I calculated the change in volume per atom and distance to the site's neighbours for 10 point defects in crystals that contain arsenic with SevenNet-l3i5, using SevenNet 0.13.0, and list the results below.

```
crystal       crystal structure                                          defect  change in volume (%)  mean distance to neighbours (Å)
Ta3Nb2VAs3P3                 C2                                        11.1% Ge                 0.008                             2.61
Al2AsP                      R3m                       S-doped, cell of 28 atoms                 0.233                             2.45
Al7As3P4                    R3m                                        8.33% Sn                 2.116                             2.64
Ca2Y2As2C                 P-6m2                                        12.5% Se                -0.149                             2.98
AlGa2As2P                  Imm2   10% Pb, −1% biaxial strain in the (010) plane                 1.502                             2.67
BAsC2                      Pmm2  12.5% O, +1% biaxial strain in the (100) plane                 5.751                             2.06
Ga5Sb3As2                   R3m                                        6.67% Ge                 0.497                             2.64
Al3Ga2SbAs4                 R3m                      Zn-doped, cell of 30 atoms                -0.254                             2.55
In4Sb3As                   Amm2                                        6.25% Cd                -0.401                             2.79
AlGaSbAs                   Pmm2                                        12.5% Fe                -0.535                             2.57
```

There is no evident tendency linking distance to the site's neighbours and change in volume per atom among these entries.